### Maximum gap near the Fermi level and defect formation energy of magnesium vacancies in crystals that contain selenium

The maximum gap near the Fermi level and defect formation energy shown for the following 8 magnesium vacancies in crystals that contain selenium were obtained by calculation, with PBEsol as the method and GPAW 26.7.0 as the code.

| crystal | crystal structure | defect | max. gap near the Fermi level (eV) | defect formation energy (eV) |
|---|---|---|---|---|
| MgSe3N | – | Mg vacancy, sheet, cell of 29 atoms | 0.6 | 3.14 |
| MgSc2Se4 | spinel | Mg vacancy, cell of 27 atoms | 1.2 | 4.10 |
| MgCd3Te2Se2 | Pm | Mg vacancy, cell of 31 atoms | 0.5 | 3.52 |
| Mg2HgTe2Se | I-4m2 | Mg vacancy, +2.4% biaxial strain in the (001) plane, cell of 29 atoms | 0.8 | 3.85 |
| MgZnSe2 | Cm | Mg vacancy (site 2 of 2), +0.8% biaxial strain in the (10-10) plane, cell of 31 atoms | 1.5 | 4.81 |
| Mg8SeS7 | P3m1 | Mg vacancy (site 8 of 8), cell of 47 atoms | 2.8 | 6.26 |
| Mg6TeSe3S2 | P3m1 | Mg vacancy (next to 3 Se and 1 Te), cell of 47 atoms | 1.6 | 4.35 |
| Mg3ZnSe4 | R-3m | Mg vacancy (site 1 of 2), cell of 31 atoms | 0.7 | 3.87 |

As a rule, the maximum gap near the Fermi level is larger where the defect formation energy is higher, though the trend is not strict. One exception is the Mg vacancy in MgCd3Te2Se2. Its defect formation energy of 3.52 eV is higher than the 3.14 eV of the Mg vacancy in MgSe3N, but its maximum gap near the Fermi level, 0.5 eV, is smaller than that of the Mg vacancy in MgSe3N, 0.6 eV. The defects here carry no charge, and the energies assume exchange of atoms with the pure elements.